Outward shift of the neighbours and defect formation energy of point defects in crystals that contain sulfur

For 7 point defects in crystals that contain sulfur I calculated outward shift of the neighbours and defect formation energy with PET-OMat-S+D3(BJ). The runs were done in UPET, and the results are in the table.

```
crystal,crystal structure,defect,mean outward shift of neighbours (Å),defect formation energy (eV)
MoSeS,Cm,"S vacancy (site 1 of 3), cell of 26 atoms",0.014,3.4
W4SeS7,Pm,"S vacancy (site 1 of 7), cell of 23 atoms",-0.023,3.6
WMoSe3S,P3m1,"Se vacancy (site 2 of 3), cell of 23 atoms",-0.056,3.3
Sn2SeS3,–,"S-on-Sn antisite (next to 4 S and 2 Se), sheet, cell of 36 atoms",-0.131,2.5
Ga4TeSe2S,P3m1,"Ga vacancy (site 3 of 4), cell of 31 atoms",-0.227,1.2
ZnCd3S4,P3m1,"Cd vacancy (site 2 of 3), −2.4% biaxial strain in the (0001) plane, cell of 31 atoms",-0.277,3.0
In4Te2SeS,P3m1,"Te vacancy (site 1 of 2), cell of 31 atoms",-0.368,1.8
```

Crystals with a larger outward shift of the neighbours tend to have a higher defect formation energy as well, though not without exceptions. The tendency breaks for the S vacancy in MoSeS and the S vacancy in W4SeS7. Although the outward shift of the neighbours of the S vacancy in MoSeS (0.014 Å) is larger than that of the S vacancy in W4SeS7 (-0.023 Å), the defect formation energy of the S vacancy in MoSeS (3.4 eV) is lower than that of the S vacancy in W4SeS7 (3.6 eV). Outward shift of the neighbours ranges from -0.368 Å for the Te vacancy in In4Te2SeS to 0.014 Å for the S vacancy in MoSeS.

The energies are for neutral defects, and atoms added or removed are exchanged with the pure elements.